## Calculated formation energy and net spin moment per atom of crystals of three elements

For 10 crystals of three elements, the formation energy and net spin moment per atom were calculated with PBEsol using Quantum ESPRESSO 7.5, and the results are collected in the following table. The mean atomic mass given in the table is not a calculated result but follows directly from the chemical formula.

| crystal | structure | mean atomic mass (u) | formation energy (eV/atom) | net moment per atom (μB) |
|---|---|---|---|---|
| Mn3Fe4Co | C2/m | 56 | 0.072 | 1.696 |
| Mn3Ga2Fe3 | Amm2 | 59 | -0.060 | 1.190 |
| Fe2AsI | P-6m2 | 78 | 0.166 | 1.067 |
| Cr3Fe3Sn2 | Amm2 | 70 | 0.171 | 0.888 |
| TiCo2O4 | spinel | 33 | -1.710 | 0.857 |
| HfVSe4 | R-3m | 91 | -0.677 | 0.322 |
| VSnO4 | Pmn2_1 | 39 | -1.971 | 0.167 |
| TiVO4 | Cmmm | 27 | -2.763 | 0.167 |
| CrAl8Mo | C2/m | 36 | -0.136 | 0.076 |
| MnFeAu2 | Pmmm | 126 | 0.113 | 0.000 |

- At 0.171 eV/atom, the formation energy of Cr3Fe3Sn2 is highest among these crystals, and at -2.763 eV/atom, that of TiVO4 is lowest.
- On the whole, the mean atomic mass follows the formation energy, with crystals of higher formation energy mostly showing a higher mean atomic mass.
- Comparing Mn3Fe4Co with HfVSe4 shows a departure from the tendency: Mn3Fe4Co has the higher formation energy (0.072 eV/atom versus -0.677 eV/atom) but the lower mean atomic mass (56 u versus 91 u).